Calculated mean nearest-neighbour distance and surface energy of films that contain tin

For 12 films that contain tin I calculated the mean nearest-neighbour distance and surface energy with PET-OMAD-S, running the calculations in UPET. The table lists the results.

```
crystal               crystal structure    film  mean nearest-neighbour distance (Å)  surface energy (J/m²)
AuSn(10-10)                   NiAs type   7.6 Å                               2.7658                   0.65
Ge2SnPb(11-20)                      R3m   6.7 Å                               2.7114                   0.63
IrSn2(110)                     fluorite   9.0 Å                               2.6795                   0.99
ZnSnSb2(110)                      I-42d   8.9 Å                               2.6661                   0.50
Cu2AuSn(001)                       Cmcm   8.8 Å                               2.6527                   0.92
CuAu3Sn4(100)                      C2/m  10.8 Å                               2.6405                   0.95
Cu2AuPdSn2(100)                    I4mm   8.0 Å                               2.6059                   1.04
Ni3Sn(100)                         Pmmn   8.4 Å                               2.5115                   1.56
Mg2Zn3SnSe3S3(10-10)               P31m   6.0 Å                               2.3815                   0.36
Ge2SnPb3C2(11-20)                  P3m1   4.1 Å                               2.3383                   0.54
Cu2SnS3(010)                         Cc  11.4 Å                               2.2753                   0.45
Li2SnN2(10-11)                    P-3m1   5.1 Å                               2.1086                   0.79
```

Knowing the surface energy of a crystal in this table tells little about its mean nearest-neighbour distance.